For 6 point defects in crystals that contain nitrogen, the table gives the distance to the site's neighbours, substitution energy, density of states near the Fermi level and change in volume per atom as PBE calculations in VASP 6.6.1 yield them.

| crystal | crystal structure | defect | mean distance to neighbours (Å) | substitution energy (eV) | DOS within 0.4 eV of the Fermi level (states/eV per atom) | change in volume (%) |
|---|---|---|---|---|---|---|
| AlW2N | P6_3/mmc | O-doped, cell of 32 atoms | 2.252 | −0.6 | 0.58 | 0.214 |
| LaNiBN | P4/nmm | Fe-doped, cell of 32 atoms | 2.082 | 0.2 | 0.39 | −0.212 |
| VN | NiAs type | Al-doped, cell of 36 atoms | 2.044 | 1.1 | 0.56 | 0.381 |
| Ta5NbN3 | Cm | S-doped, cell of 27 atoms | 2.323 | 3.4 | 0.46 | 3.488 |
| ZrHf3N4 | Pm-3m | Sn-doped, cell of 32 atoms | 2.288 | 6.3 | 0.32 | 1.257 |
| Zr2TiN3 | P2/m | Pb-doped, cell of 24 atoms | 2.500 | 6.5 | 0.38 | 3.316 |

The change in volume per atom ranges from −0.212 % for Fe-doped LaNiBN to 3.488 % for S-doped Ta5NbN3. Crystals with a larger change in volume per atom tend to have a higher substitution energy as well. Compare O-doped AlW2N with Fe-doped LaNiBN: the change in volume per atom of O-doped AlW2N, 0.214 %, exceeds that of Fe-doped LaNiBN, −0.212 %, yet the substitution energy of O-doped AlW2N, −0.6 eV, is lower than the 0.2 eV of Fe-doped LaNiBN.